Using PBE+U in VASP 6.6.1, the formation energy, band gap on the k-point mesh and volume per atom were calculated for 10 crystals that contain cadmium, and these values make up the table below. Gaps under 0.1 eV are given as zero. However, such calculations say nothing about whether all of these crystals can be made, and some exist only as theoretical structures.

| crystal | formation energy (eV/atom) | gap on the k-point mesh (eV) | volume per atom (Å³) |
|---|---|---|---|
| Gd5CdPd2 (I4/mcm) | −0.489 | 0.00 | 27.2 |
| Gd4CdCoS8 (F-43m) | −1.783 | 0.57 | 25.3 |
| EuCd4Pd (Cmcm) | −0.338 | 0.00 | 24.7 |
| EuZn10Cd (I4_1/amd) | −0.186 | 0.00 | 17.1 |
| Sr2Cr2CdO7 (C2/c) | −2.322 | 1.77 | 16.4 |
| CrCdAgF6 (P-31c) | −2.436 | 1.87 | 14.5 |
| CrCdGeO4 (Pnma) | −1.880 | 0.15 | 13.6 |
| TiMnCdO4 (Imma) | −2.471 | 0.53 | 12.8 |
| Cd2CoWO6 (P2_1/c) | −1.713 | 1.85 | 12.0 |
| Cr4CdCoO8 (F-43m) | −2.125 | 2.40 | 11.5 |

A mean band gap on the k-point mesh of 1.55 eV is found for the 4 crystals that contain chromium, against 0.49 eV for all the others. In most cases, the crystals with a larger band gap on the k-point mesh are the ones whose volume per atom is smaller, so the two properties tend to change in opposite directions. One exception can be seen when comparing Gd4CdCoS8 with EuZn10Cd. Although Gd4CdCoS8 has the larger band gap on the k-point mesh (0.57 eV against 0.00 eV), its volume per atom of 25.3 Å³ is larger than that of EuZn10Cd, which is 17.1 Å³.